## Crystals that contain tellurium: computed elastic constant C12 and Young's modulus

Here are 15 crystals that contain tellurium. For each one we give the elastic constant C12 and Young's modulus, calculated with PET-OMat-S in UPET 0.3.1.

\begin{tabular}{lrrr}
\hline
crystal & structure & C12 (GPa) & Young's modulus (GPa) \\
\hline
Fe3TeO6 & R3 & 109.87 & 131.31 \\
CoNiTe2 & R-3m & 60.48 & 52.22 \\
PdTe2 & Pa-3 & 50.38 & 51.58 \\
Pb4TeSe2S & P4/mmm & 44.94 & 52.18 \\
Mg4TeSe3 & P-43m & 35.75 & 38.40 \\
Zn6Te2Se3S & P3m1 & 33.43 & 64.44 \\
ZnHg2Te2S & P3m1 & 32.78 & 30.32 \\
AgInTe2 & R3m & 32.69 & 26.35 \\
Zn2HgTe2S & P3m1 & 28.94 & 44.28 \\
Mg3HgTe3Se & R3m & 28.93 & 34.08 \\
NaBiTe2 & P3m1 & 24.23 & 9.49 \\
In3AgAs2Te2 & P-4m2 & 21.76 & 47.63 \\
Mg2HgTe3 & I-4m2 & 20.00 & 31.27 \\
Na6GeTe & P-6m2 & 18.62 & 17.32 \\
HgTe & P3\_221 & 2.37 & 20.09 \\
\hline
\end{tabular}

Compare the elastic constant C12 with the Young's modulus. On the whole, a higher elastic constant C12 comes with a higher Young's modulus. ZnHg2Te2S and In3AgAs2Te2 break the pattern. ZnHg2Te2S has the higher elastic constant C12, at 32.78 GPa against 21.76 GPa. Its Young's modulus, 30.32 GPa, is lower than the 47.63 GPa of In3AgAs2Te2. The highest Young's modulus belongs to Fe3TeO6 (131.31 GPa). The lowest Young's modulus belongs to NaBiTe2 (9.49 GPa).